## Lattice parameter b, lattice parameter c and density of crystals of space group Pmc2_1 that contain arsenic

This page collects calculated lattice parameter b, lattice parameter c and density for 11 crystals of space group Pmc2_1 that contain arsenic. The calculations were carried out in UPET at the PET-OMat-S level.

| crystal | b (Å) | c (Å) | density (g/cm³) |
|---|---|---|---|
| Ru2AsP | 6.43 | 5.646 | 8.69 |
| Mo2AsP | 6.38 | 5.936 | 7.94 |
| GaNi2As | 5.80 | 5.315 | 7.90 |
| AlNi2As | 5.68 | 5.293 | 6.75 |
| ZrAsP | 8.94 | 6.683 | 6.03 |
| Ga2AsN | 6.33 | 5.926 | 5.57 |
| GaInSbAs | 7.59 | 7.216 | 5.30 |
| GaInAs2 | 7.31 | 6.931 | 5.21 |
| Ga2SbAs | 7.31 | 6.947 | 5.20 |
| GaInAsP | 7.16 | 6.767 | 4.82 |
| AlGaAsN | 6.27 | 5.867 | 4.65 |

In general, the lattice parameter c is larger where the lattice parameter b is larger. An exception is found for ZrAsP and Ga2SbAs: the lattice parameter b of ZrAsP is larger (8.94 Å against 7.31 Å), yet its lattice parameter c is smaller (6.683 Å against 6.947 Å). The largest lattice parameter b in the table is found for ZrAsP (8.94 Å), the smallest for AlNi2As (5.68 Å).